Crystals that contain nitrogen: mean nearest-neighbour distance and density

For 6 crystals that contain nitrogen, the table gives the mean nearest-neighbour distance and density that VASP yields at the PBE level. The formula alone fixes the mean atomic mass, so the calculations do not affect it.

| crystal | mean nearest-neighbour distance (Å) | density (g/cm³) | mean atomic mass (u) |
|---|---|---|---|
| GaAlN2 (P-4m2) | 1.92 | 4.62 | 31 |
| Ga2InN3 (Cmc2_1) | 2.01 | 6.29 | 49 |
| AlGa5P2N4 (Cm) | 2.03 | 4.79 | 41 |
| Si5GeP7N (Pm) | 2.12 | 2.48 | 32 |
| Sc5GaN6 (P-6m2) | 2.13 | 3.95 | 32 |
| AlGa4Sb4N (Cm) | 2.41 | 5.26 | 81 |

The table places Ga2InN3 at the top in density, with 6.29 g/cm³, and Si5GeP7N at the bottom, with 2.48 g/cm³. Crystals with a higher mean atomic mass mostly have a higher density as well. One exception involves Si5GeP7N and GaAlN2. The mean atomic mass of Si5GeP7N is higher (32 u against 31 u), but its density is lower (2.48 g/cm³ against 4.62 g/cm³). The larger volume per atom of Si5GeP7N explains why it is less dense than GaAlN2 despite its heavier atoms: the volume per atom is 21.243 Å³ for Si5GeP7N and 11.196 Å³ for GaAlN2.

PBE typically overestimates volumes a little, so the densities it yields are slightly low.